**Table of distance to the site's neighbours and density of states near the Fermi level for point defects in crystals that contain tin**

Below are calculated distance to the site's neighbours and density of states near the Fermi level for 9 point defects in crystals that contain tin. The values come from r2SCAN calculations run in the unnamed code.

```json
[
  {"crystal": "HfSn2", "crystal structure": "P6_222", "defect": "16.7% Ti", "mean distance to neighbours (Å)": 3.08, "DOS within 0.4 eV of the Fermi level (states/eV per atom)": 0.4},
  {"crystal": "Au5Sn", "crystal structure": "R32", "defect": "Y-doped, cell of 24 atoms", "mean distance to neighbours (Å)": 2.99, "DOS within 0.4 eV of the Fermi level (states/eV per atom)": 0.3},
  {"crystal": "CuAg11Sn4", "crystal structure": "Fmm2", "defect": "As-doped, cell of 32 atoms", "mean distance to neighbours (Å)": 2.95, "DOS within 0.4 eV of the Fermi level (states/eV per atom)": 0.3},
  {"crystal": "GeSn", "crystal structure": "P3m1", "defect": "Sb-doped, cell of 24 atoms", "mean distance to neighbours (Å)": 2.78, "DOS within 0.4 eV of the Fermi level (states/eV per atom)": 0.1},
  {"crystal": "Si4GeSn3", "crystal structure": "P2", "defect": "12.5% Bi", "mean distance to neighbours (Å)": 2.76, "DOS within 0.4 eV of the Fermi level (states/eV per atom)": 0.2},
  {"crystal": "CuSn", "crystal structure": "NiAs type", "defect": "Ga-doped, cell of 32 atoms", "mean distance to neighbours (Å)": 2.62, "DOS within 0.4 eV of the Fermi level (states/eV per atom)": 0.3},
  {"crystal": "Si5Ge3SnC3", "crystal structure": "Cm", "defect": "Sb-doped, cell of 24 atoms", "mean distance to neighbours (Å)": 2.49, "DOS within 0.4 eV of the Fermi level (states/eV per atom)": 0.1},
  {"crystal": "SnGeSiC", "crystal structure": "R3m", "defect": "N-doped, cell of 28 atoms", "mean distance to neighbours (Å)": 1.82, "DOS within 0.4 eV of the Fermi level (states/eV per atom)": 0.1},
  {"crystal": "GeSn6C5", "crystal structure": "P3m1", "defect": "P-doped, cell of 36 atoms", "mean distance to neighbours (Å)": 1.79, "DOS within 0.4 eV of the Fermi level (states/eV per atom)": 0.1}
]
```

Crystals with a higher density of states near the Fermi level tend to have a larger distance to the site's neighbours as well. Ga-doped CuSn and Sb-doped GeSn do not follow this: Ga-doped CuSn has the higher density of states near the Fermi level (0.3 states/eV per atom against 0.1 states/eV per atom), but its distance to the site's neighbours is smaller (2.62 Å against 2.78 Å). HfSn2 with 16.7% Ti has the largest distance to the site's neighbours in the table (3.08 Å), and P-doped GeSn6C5 has the smallest distance to the site's neighbours (1.79 Å).